## Change in volume per atom and substitution energy of point defects in crystals that contain nitrogen

For each of 11 point defects in crystals that contain nitrogen, the change in volume per atom and substitution energy were calculated with r2SCAN, using the unnamed code, and are entered in the table.

| crystal | crystal structure | defect | change in volume (%) | substitution energy (eV) |
|---|---|---|---|---|
| Si3N4 | P31c | Te-doped, cell of 28 atoms | 5.05 | 8.550 |
| MgSiN2 | Pna2_1 | Ge-doped, cell of 32 atoms | 6.12 | 7.061 |
| WMoN2 | P3m1 | Cl-doped, cell of 32 atoms | 2.98 | 4.584 |
| AlGaB4N6 | Cm | Zn-doped, cell of 72 atoms | 0.20 | 4.419 |
| Al2Ga2AsPN2 | P2 | Si-doped, cell of 32 atoms | 0.42 | 2.309 |
| Si3GeSn2N8 | Pm | In-doped, cell of 28 atoms | 0.23 | 1.586 |
| Sr3MnN3 | P6_3/m | P-doped, cell of 28 atoms | 5.72 | 0.709 |
| YNbN2 | P6_3/mmc | Ta-doped, cell of 32 atoms | -0.11 | 0.034 |
| TaN | WC type | Ti-doped, cell of 36 atoms | -0.47 | -0.571 |
| MgGeN2 | R-3m | O-doped, cell of 28 atoms | 2.03 | -1.086 |
| TiMoN2 | C2/m | V-doped, cell of 32 atoms | -0.82 | -1.243 |

Ge-doped MgSiN2 has the largest change in volume per atom, at 6.12 %. V-doped TiMoN2 has the smallest, at -0.82 %. On the whole, crystals with a higher substitution energy also have a larger change in volume per atom, though not without exception. Compare Zn-doped AlGaB4N6 with P-doped Sr3MnN3: Zn-doped AlGaB4N6 has the higher substitution energy (4.419 eV against 0.709 eV) but the smaller change in volume per atom (0.20 % against 5.72 %). The same happens with In-doped Si3GeSn2N8 against O-doped MgGeN2. In-doped Si3GeSn2N8 shows the higher substitution energy, 1.586 eV to -1.086 eV, while its change in volume per atom of 0.23 % is smaller than the 2.03 % of O-doped MgGeN2. The 3 crystals that contain silicon have a mean change in volume per atom of 3.80 %, the others one of 1.24 %. Each defect is neutral, and its energy assumes atoms are exchanged with the pure elements.